### Densities of states near the Fermi level for a set of crystals of three elements

For 12 crystals of three elements, densities of states near the Fermi level were computed at the LDA level using GPAW with local orbitals and are summarized in the table. Structural relaxation was performed with r2SCAN+rVV10 before the property calculations. Mean atomic masses are derived from the formulae and do not result from the calculations.

| crystal | mean atomic mass (u) | DOS within 0.2 eV of the Fermi level (states/eV per atom) |
|---|---|---|
| ReWTe4 (P-6m2) | 146.74 | 0.50 |
| MgPbS2 (P-6m2) | 73.91 | 0.18 |
| MgCdO2 (P4/nmm) | 42.18 | 0.12 |
| Al2Ge2S5 (P-3m1) | 39.95 | 0.05 |
| Ga2PN (Amm2) | 46.11 | 0.02 |
| SiGe2C (P3m1) | 46.34 | 0.33 |
| Cd2TeSe (P4/nmm) | 107.85 | 0.37 |
| CoPSe3 (R-3) | 65.36 | 0.34 |
| Ge2SnC (P3m1) | 69.00 | 0.43 |
| Ga2Ge2S5 (P-3m1) | 49.45 | 0.11 |
| CdCuO2 (P4/nmm) | 51.99 | 0.33 |
| Ge2PbC (P3m1) | 91.12 | 0.48 |

The density of states near the Fermi level ranges from 0.02 states/eV per atom for Ga2PN to 0.50 states/eV per atom for ReWTe4. In most cases the mean atomic mass is higher where the density of states near the Fermi level is higher. CoPSe3 deviates from this trend: its density of states near the Fermi level (0.34 states/eV per atom) exceeds that of MgPbS2 (0.18 states/eV per atom), yet its mean atomic mass (65.36 u) is lower than that of MgPbS2 (73.91 u). Crystals that contain sulfur (3 in total) show a mean density of states near the Fermi level of 0.11 states/eV per atom, compared with 0.32 states/eV per atom for the others.